Calculated lattice parameter a and elastic constant C11 of crystals with the wurtzite structure

The lattice parameter a and elastic constant C11 of 13 crystals with the wurtzite structure were calculated with PET-OMAD-S in UPET, and the results are collected in the following table.

```
crystal	a (Å)	C11 (GPa)
BP	3.18	359.8
GaN	3.18	333.3
MgO	3.30	192.1
InN	3.54	198.3
CdO	3.63	129.9
GaP	3.83	141.3
ZnSe	3.98	106.1
MgS	4.03	78.8
CuI	4.20	69.5
CdSe	4.30	70.7
HgSe	4.33	66.7
GaBi	4.45	63.3
CdTe	4.58	57.7
```

The elastic constant C11 and the lattice parameter a tend to move in opposite directions: where the elastic constant C11 is higher, the lattice parameter a is usually smaller. One exception is InN compared with MgO. Its elastic constant C11 of 198.3 GPa exceeds the 192.1 GPa of MgO, while its lattice parameter a of 3.54 Å is larger than the 3.30 Å of MgO.